We calculated the surface energy and density of states near the Fermi level for 8 films that contain germanium, using PBEsol in VASP, and collected the results in the table that follows.

<table>
<tr><th>crystal</th><th>crystal structure</th><th>film</th><th>surface energy (J/m²)</th><th>DOS within 0.2 eV of the Fermi level (states/eV per atom)</th></tr>
<tr><td>Co2Ge(010)</td><td>Pnma</td><td>7.6 Å</td><td>2.165</td><td>1.114</td></tr>
<tr><td>TiSiGe(001)</td><td>C2/c</td><td>6.5 Å</td><td>1.929</td><td>0.954</td></tr>
<tr><td>LaCuGe(11-20)</td><td>P6_3/mmc</td><td>6.4 Å</td><td>1.436</td><td>0.857</td></tr>
<tr><td>LaCoAgGe2(100)</td><td>I-4m2</td><td>6.3 Å</td><td>1.328</td><td>0.788</td></tr>
<tr><td>TaGe2(0001)</td><td>P6_222</td><td>11.2 Å</td><td>2.018</td><td>0.711</td></tr>
<tr><td>Ca2AgGe(010)</td><td>Amm2</td><td>7.7 Å</td><td>0.801</td><td>0.605</td></tr>
<tr><td>WMo2Si2Ge4(001)</td><td>C2/m</td><td>12.5 Å</td><td>1.671</td><td>0.473</td></tr>
<tr><td>Ge3C(11-20)</td><td>P-6m2</td><td>9.0 Å</td><td>-0.011</td><td>0.139</td></tr>
</table>

- Looking across the table, a higher density of states near the Fermi level tends to come with a higher surface energy.
- The tendency does not hold for every pair. LaCuGe(11-20) has the higher density of states near the Fermi level (0.857 states/eV per atom against 0.711 states/eV per atom for TaGe2(0001)), yet its surface energy of 1.436 J/m² is lower than that of TaGe2(0001), at 2.018 J/m².
- Likewise, if you compare LaCoAgGe2(100) with WMo2Si2Ge4(001), you find that the density of states near the Fermi level of LaCoAgGe2(100) is higher, at 0.788 states/eV per atom versus 0.473 states/eV per atom, but the surface energy of LaCoAgGe2(100) (1.328 J/m²) is lower than that of WMo2Si2Ge4(001) (1.671 J/m²).
- Of all the crystals here, the surface energy is highest for Co2Ge(010) (2.165 J/m²) and lowest for Ge3C(11-20) (-0.011 J/m²).